# Density, minimum optical phonon frequency and volume per atom in crystals that contain antimony

The density, minimum optical phonon frequency and volume per atom of 18 crystals that contain antimony follow. They were calculated with VASP 6.6.1, using PBE+D3(BJ).

| crystal | structure | density (g/cm³) | min. optical phonon at Γ (cm⁻¹) | volume per atom (Å³) |
|---|---|---|---|---|
| SbI3 | P-31m | 5.15 | 37.1 | 40.5 |
| BiSbI3Cl3 | P3 | 4.72 | 39.4 | 36.0 |
| SbAsI3Cl3 | P3 | 4.11 | 47.1 | 34.6 |
| InSbI3Cl3 | P3 | 4.37 | 48.6 | 34.4 |
| Bi3SbTe5Se | Pm | 7.55 | 36.6 | 32.2 |
| SbCl3 | R-3 | 2.95 | 46.7 | 32.1 |
| Sb4Te5Se | P2/m | 6.53 | 43.4 | 30.6 |
| AgBiSbI | R3m | 7.78 | 49.8 | 30.2 |
| Sb2Te2Se | R3m | 6.49 | 53.7 | 29.5 |
| BiSbS2I2 | Pmn2_1 | 6.12 | 28.6 | 29.3 |
| GaAlSb2 | P-4m2 | 4.87 | 54.8 | 29.0 |
| TaSbCl8 | P2 | 3.37 | 18.1 | 28.9 |
| BiSb3Te2Se4 | Pm | 6.68 | 37.5 | 28.5 |
| SbSeBr | Pnma | 5.51 | 25.0 | 28.2 |
| Sb2Se3 | R-3m | 6.08 | 55.1 | 26.2 |
| SbBrO | Pnma | 5.75 | 39.1 | 21.0 |
| CuSbPCl | P3m1 | 5.12 | 40.2 | 20.4 |
| NbSbS4 | P-6m2 | 4.71 | 24.7 | 20.2 |

Sb2Se3 has the highest minimum optical phonon frequency in the table, 55.1 cm⁻¹. TaSbCl8 has the lowest minimum optical phonon frequency, 18.1 cm⁻¹. Sorting by minimum optical phonon frequency gives no clear order in the volume per atom. The minimum optical phonon frequency is almost equal for BiSbI3Cl3 (39.4 cm⁻¹) and SbBrO (39.1 cm⁻¹). The volume per atom is not: 36.0 Å³ against 21.0 Å³.